### Density of states near the Fermi level and work function for a set of films that contain carbon

Below are density of states near the Fermi level and work function for 9 films that contain carbon, as obtained from calculations with PBE+rVV10L in VASP 6.6.1. Relaxation of the structures had been done separately with PBEsol.

| crystal | crystal structure | film | DOS within 0.2 eV of the Fermi level (states/eV per atom) | work function (eV) |
|---|---|---|---|---|
| Zr3Hf2C5(110) | – | 8 Å, Hf at the surface | 0.486 | 3.80 |
| Ti3MoCN(010) | Imm2 | 6.3 Å | 0.644 | 3.61 |
| ZrC(110) | – | 8 Å, Zr at the surface | 0.467 | 3.61 |
| WSiC2(11-20) | R3m | 9.3 Å | 0.402 | 4.71 |
| Nb2CS(11-20) | P6_3/mmc | 8.2 Å | 0.541 | 4.09 |
| Si2GeC(11-20) | R3m | 10.0 Å | 0.316 | 4.47 |
| Ti2C(11-20) | R-3m | 6.1 Å | 1.240 | 3.24 |
| SiC(10-10) | NiAs type | 9.9 Å | 0.414 | 6.06 |
| LaC2(001) | I4/mmm | 13.1 Å | 0.339 | 4.07 |

Work function and density of states near the Fermi level tend to move in opposite directions here. Crystals with a larger work function mostly show a lower density of states near the Fermi level. Compared with ZrC(110), Nb2CS(11-20) has a larger work function (4.09 eV against 3.61 eV) but a higher density of states near the Fermi level (0.541 states/eV per atom against 0.467 states/eV per atom), contrary to the tendency. Of all entries, SiC(10-10) shows the largest work function (6.06 eV) and Ti2C(11-20) the smallest (3.24 eV).